## Band gap and maximum atomic spin moment for crystals that contain oxygen

The band gap and maximum atomic spin moment of 7 crystals that contain oxygen were calculated with HSE03 in the unnamed plane-wave code and are listed below. The geometries used here come from a relaxation with r2SCAN. The mean atomic mass follows directly from the formula and was not calculated.

```
crystal              mean atomic mass (u)  band gap (eV)  max. spin moment of an atom (μB)
MnHO2 (Pmn2_1)                         22           1.91                              3.35
FeHO2 (Pmn2_1)                         22           2.38                              4.05
VO2 (P4_2/mnm)                         28           0.00                              0.90
TiNiO3 (R-3)                           31           3.66                              1.70
Sr2CaRu3O9 (P4/mmm)                    44           0.00                              1.17
HfTiMo2O8 (P2/m)                       46           0.00                              1.07
LaMnPO (P4/nmm)                        60           1.65                              3.98
```

Maximum atomic spin moment and band gap mostly rise together: a larger maximum atomic spin moment usually means a larger band gap. LaMnPO and TiNiO3 go against this. LaMnPO has the larger maximum atomic spin moment (3.98 μB against 1.70 μB), yet its band gap is smaller: 1.65 eV against 3.66 eV. Maximum atomic spin moment: maximum 4.05 μB (FeHO2), minimum 0.90 μB (VO2).